## Computed formation energy and volume per atom of crystals of space group R3m that contain carbon

Computed values of the formation energy and volume per atom are given for 12 crystals of space group R3m that contain carbon. We used PBEsol within Quantum ESPRESSO.

| crystal | formation energy (eV/atom) | volume per atom (Å³) |
|---|---|---|
| ZrNb4C2N3 | −1.11 | 10.988 |
| Nb3CN | −0.83 | 12.446 |
| ZrNbC | −0.58 | 15.198 |
| HfNb2CrC4 | −0.51 | 10.639 |
| TiMoSiC | −0.49 | 12.740 |
| TiCrSiC | −0.47 | 11.578 |
| TiWSiC | −0.42 | 12.788 |
| HfSi3C4 | −0.10 | 11.636 |
| Ta3GeSnC3 | 0.41 | 16.010 |
| Si3Ge5C2 | 0.45 | 17.253 |
| In2TeC | 0.50 | 24.316 |
| Al2Au2C3 | 0.84 | 13.171 |

In2TeC has the largest volume per atom in the table, at 24.316 Å³. HfNb2CrC4 has the smallest, at 10.639 Å³. A larger volume per atom usually goes with a higher formation energy in this set. ZrNbC and HfSi3C4 run against this trend. ZrNbC has the larger volume per atom (15.198 Å³ against 11.636 Å³). Yet its formation energy is lower (−0.58 eV/atom against −0.10 eV/atom). Whether every crystal here can be made is not settled by such calculations. Some of them are known only on paper.